**Ionisation energy, minimum direct gap, surface energy relative to the bulk and H2 and electron affinity across films that contain silicon**

The table below lists the ionisation energy, minimum direct gap, surface energy relative to the bulk and H2 and electron affinity of 7 films that contain silicon, all calculated with PBEsol in GPAW 26.7.0.

```
crystal        crystal structure             film  ionisation energy (eV)  minimum direct gap (eV)  surface energy against bulk and H2 (J/m²)  electron affinity (eV)
SiC(10-10)                P6_3mc  8.0 Å, H-capped                    5.01                    2.631                                        0.0                     2.4
Si3Ge(11-20)                P3m1  3.9 Å, H-capped                    5.57                    3.077                                        0.2                     2.7
SiGe(010)                     Cm  3.9 Å, H-capped                    4.97                    1.955                                        0.3                     3.0
SiGe2(100)                  Imma  5.9 Å, H-capped                    4.64                    1.410                                        0.3                     3.2
Si4GeSn(010)                  Cm  6.0 Å, H-capped                    4.77                    1.387                                        0.2                     3.4
Si3GeSn2(100)               Imm2  6.2 Å, H-capped                    4.60                    0.989                                        0.3                     3.6
SiGe3(100)                  C2/m  6.5 Å, H-capped                    4.66                    1.019                                        0.3                     3.6
```

The ionisation energy ranges from 4.60 eV for Si3GeSn2(100) up to 5.57 eV for Si3Ge(11-20). Crystals with a higher ionisation energy mostly have a larger minimum direct gap as well, although the trend is not strict. One exception to this is Si4GeSn(010), which has a higher ionisation energy than SiGe2(100) (4.77 eV against 4.64 eV), yet its minimum direct gap of 1.387 eV is smaller than the 1.410 eV of SiGe2(100).